Calculations with r2SCAN in VASP supplied the change in volume per atom and distance to the site's neighbours shown here for 13 point defects in crystals that contain sulfur.

```
crystal,crystal structure,defect,change in volume (%),mean distance to neighbours (Å)
HfTiS4,Cmmm,"V-doped, cell of 24 atoms",-2.9,2.3847
SrS,rock salt,"Sc-doped, cell of 32 atoms",-2.7,2.7886
ScZrAgS4,Imma,"O-doped, cell of 28 atoms",-2.3,2.2983
NbTl3S4,I-43m,8.33% Hg,-1.3,2.9768
ZnCdHgS3,P3m1,16.7% Ag,-0.9,2.5008
ZnHgSeS,P3m1,"Cu-doped, cell of 36 atoms",-0.7,2.3913
Mg2Zn4Se3S3,P3m1,"Cu-doped, cell of 36 atoms",-0.6,2.3618
NbS,WC type,12.5% Ta,-0.2,2.5151
ZnS,wurtzite,25% P,-0.1,2.3716
GaCuS2,R-3m,"Ge-doped, cell of 28 atoms",0.5,2.5513
Sn2SeS3,R-3m,25% Sb,0.7,2.6443
Zn4CdS5,I-4m2,25% Li,0.9,2.4533
SrS2,I4/mcm,"Br-doped, cell of 24 atoms",2.0,2.7776
```

Sorted by distance to the site's neighbours, the crystals fall in no recognizable order of change in volume per atom. Mean distance to the site's neighbours: 2.4158 Å for the 5 crystals that contain zinc, 2.6171 Å for the others.